Elastic constant C11, volume per atom and elastic constant C44 of crystals that contain germanium from calculation

The table lists the elastic constant C11, volume per atom and elastic constant C44 of 8 crystals that contain germanium, calculated with PET-OMat-S in UPET.

| crystal | C11 (GPa) | volume per atom (Å³) | C44 (GPa) |
|---|---|---|---|
| Ge2Sn3C9 (R3m) | 243 | 12.145 | 14.53 |
| SrCdGe (P-6m2) | 91 | 28.349 | 17.60 |
| TaNbGe (I4/mmm) | 188 | 17.565 | 27.08 |
| HfTiGe2 (R-3m) | 155 | 18.793 | 71.85 |
| MnCoNiGe (F-43m) | 152 | 12.001 | 101.83 |
| Ca3GeP (Pm-3m) | 85 | 31.353 | 15.84 |
| YV3Mn3Ge6 (P6mm) | 253 | 15.039 | 93.10 |
| Ca2Hg3Ge (R-3m) | 73 | 25.269 | 14.31 |

The largest volume per atom belongs to Ca3GeP (31.353 Å³). The smallest belongs to MnCoNiGe (12.001 Å³). As a tendency, the volume per atom is smaller for the crystals with a higher elastic constant C11. TaNbGe and MnCoNiGe run against this tendency. The elastic constant C11 is 188 GPa for TaNbGe and 152 GPa for MnCoNiGe, but the volume per atom of TaNbGe, 17.565 Å³, is larger than that of MnCoNiGe, 12.001 Å³.